PBE0 calculations in VASP gave the band gaps listed here for 7 crystals of space group P-6m2. The crystal structures had been relaxed with rVV10 beforehand. Unlike the other columns, the mean atomic mass followed directly from the formula.

```
crystal  mean atomic mass (u)  band gap (eV)
YPbSbI2                134.33           1.62
WMoTe4                 131.70           1.85
YPbPI2                 116.18           1.74
WMoSe4                  99.28           2.07
WMoS4                   68.01           2.09
GeSnC2                  53.84           2.17
GeSiC2                  31.18           2.99
```

The largest band gap was found for GeSiC2, at 2.99 eV. The smallest band gap was that of YPbSbI2, at 1.62 eV. Where the band gap was larger, the mean atomic mass was mostly lower.

Against this tendency, WMoTe4 had a larger band gap than YPbPI2 (1.85 eV and 1.74 eV) but a higher mean atomic mass (131.70 u and 116.18 u). Down the group (WMoS4 2.09 eV, WMoSe4 2.07 eV, WMoTe4 1.85 eV), the band gap went down step by step.